For each of 19 films with (100) faces, the table gives mean nearest-neighbour distance and electron affinity. These are PBEsol results obtained with VASP 6.6.1.

| crystal | crystal structure | film | mean nearest-neighbour distance (Å) | electron affinity (eV) |
|---|---|---|---|---|
| RbC2N3(100) | – | 9 Å, N at the surface | 1.4876 | 1.763 |
| Ca4P2O(100) | I4/mmm | 4.5 Å | 2.5185 | 1.948 |
| MgSiN2(100) | Pna2_1 | 5.3 Å | 1.7449 | 2.493 |
| Sc3AlN4(100) | I4/mmm | 6.6 Å | 2.1075 | 3.153 |
| CaLi2SiO4(100) | I-42m | 7.6 Å | 1.7888 | 3.240 |
| Mg3Se2S(100) | I-4m2 | 8.3 Å | 2.4612 | 3.442 |
| AlGaO3(100) | – | 12 Å, Al at the surface | 1.8437 | 3.714 |
| SrCaTi2O6(100) | I-42m | 8.1 Å | 1.9823 | 3.752 |
| Al5SbAs4(100) | I-4m2 | 4.1 Å | 2.4250 | 3.753 |
| AlIn2SbP2(100) | Imm2 | 4.2 Å | 2.4518 | 3.754 |
| Al4GaSb5(100) | Imm2 | 4.4 Å | 2.6175 | 3.790 |
| ZrSeO(100) | P4/nmm | 7.3 Å | 2.3264 | 3.945 |
| AlGaInAs3(100) | Imm2 | 8.2 Å | 2.4766 | 4.109 |
| Pb4TeSeS2(100) | C2/m | 14.1 Å | 2.8230 | 4.255 |
| Be4CdSe5(100) | I-4m2 | 5.6 Å | 2.2343 | 4.349 |
| OsSbSe(100) | P2_1/c | 11.7 Å | 2.4745 | 4.600 |
| Si3GeC2(100) | Imm2 | 6.4 Å | 1.9215 | 4.810 |
| GeSnO4(100) | Pmn2_1 | 6.1 Å | 1.8476 | 6.301 |
| Cu2NCl(100) | C2 | 4.7 Å | 1.9550 | 6.304 |

No clear connection between electron affinity and mean nearest-neighbour distance is apparent here. SrCaTi2O6(100) and Al4GaSb5(100) have nearly the same electron affinity (3.752 eV and 3.790 eV) but clearly different mean nearest-neighbour distances (1.9823 Å and 2.6175 Å). The 3 crystals that contain calcium have a mean electron affinity of 2.980 eV, the others one of 4.033 eV.